For 10 crystals with the bcc structure, the table gives the lattice parameter a and density as we calculate them with r2SCAN, using VASP 6.6.1.

```
crystal   a (Å)  density (g/cm³)
B        2.2937              3.0
Si       3.0455              3.3
Zn       3.0697              7.5
Al       3.1842              2.8
Ge       3.3459              6.4
Cl       3.4688              2.8
Mg       3.5537              1.8
In       3.7611              7.2
Yb       4.0621              8.6
La       4.2567              6.0
```

In this table, lattice parameter a and density show no clear relation. We find nearly the same lattice parameter a for Si and Zn, 3.0455 Å and 3.0697 Å, while their values of density, 3.3 g/cm³ and 7.5 g/cm³, differ clearly. The lattice parameter a is largest for La, at 4.2567 Å, and smallest for B, at 2.2937 Å.